## Calculated formation energy, density and minimum direct gap of crystals of space group P3m1 that contain oxygen

The 13 crystals of space group P3m1 that contain oxygen in the table below were calculated with PBE in VASP 6.6.1, and for each we give the formation energy, density and minimum direct gap.

| crystal | formation energy (eV/atom) | density (g/cm³) | minimum direct gap (eV) |
|---|---|---|---|
| CsLiSO | -0.9515 | 2.97 | 1.0 |
| ZnGeO2 | -1.0441 | 4.51 | 0.5 |
| MgZn2GeO4 | -1.5353 | 4.54 | 1.4 |
| LiGaO2 | -1.8546 | 4.02 | 0.7 |
| SrSnO3 | -1.8978 | 5.89 | 0.9 |
| ScInO3 | -2.4275 | 5.65 | 2.0 |
| ZrHfSnO6 | -2.7472 | 8.01 | 3.1 |
| LaScAl2O6 | -2.7648 | 4.80 | 3.0 |
| TiSi3O8 | -2.8403 | 1.89 | 4.3 |
| ZrSi3O8 | -2.8628 | 2.08 | 4.5 |
| La2LuAlO6 | -3.0556 | 6.73 | 2.6 |
| La5AlO9 | -3.1560 | 6.19 | 2.6 |
| La3YO6 | -3.4499 | 6.28 | 4.0 |

Crystals with a higher formation energy tend to have a smaller minimum direct gap, though not necessarily without exceptions. TiSi3O8 and La5AlO9 run against this pattern. TiSi3O8 has the higher formation energy (-2.8403 eV/atom vs. -3.1560 eV/atom), and still its minimum direct gap, 4.3 eV, is larger than the 2.6 eV found for La5AlO9. Looking at the formation energy, the largest value belongs to CsLiSO (-0.9515 eV/atom) and the smallest to La3YO6 (-3.4499 eV/atom). Averaged over the 4 crystals that contain lanthanum, the formation energy is -3.1066 eV/atom. For the remaining crystals it is -2.0179 eV/atom.